This table holds formation energy and band gap for 10 crystals of space group C2/m that contain oxygen. The values come from LDA calculations in VASP 6.6.1. Mean atomic masses are taken from the formula and were not calculated.

\begin{tabular}{lrrr}
\hline
crystal & formation energy (eV/atom) & band gap (eV) & mean atomic mass (u) \\
\hline
Ba4HfSnO8 & -3.14 & 3.3 & 69.6 \\
Ba4ZrSnO8 & -3.10 & 3.3 & 63.4 \\
Ba4TiSnO8 & -3.05 & 2.8 & 60.3 \\
HfSiGe2O8 & -2.75 & 2.5 & 40.0 \\
SiGe2SnO8 & -2.30 & 2.2 & 35.0 \\
WSiGe2O8 & -2.29 & 0.0 & 40.4 \\
TiIr3O8 & -1.72 & 0.0 & 62.7 \\
Zn3SnO4 & -1.40 & 0.8 & 47.4 \\
Co3PdPt2O6 & -1.19 & 0.0 & 64.1 \\
NiHgPd2O4 & -0.64 & 0.0 & 67.0 \\
\hline
\end{tabular}

The band gap averages 3.1 eV over the 3 crystals that contain barium and 0.8 eV over all others. As a rule, a larger band gap goes with a lower formation energy in this table. One exception: Zn3SnO4 has a larger band gap than WSiGe2O8 (0.8 eV against 0.0 eV), while its formation energy is higher (-1.40 eV/atom against -2.29 eV/atom).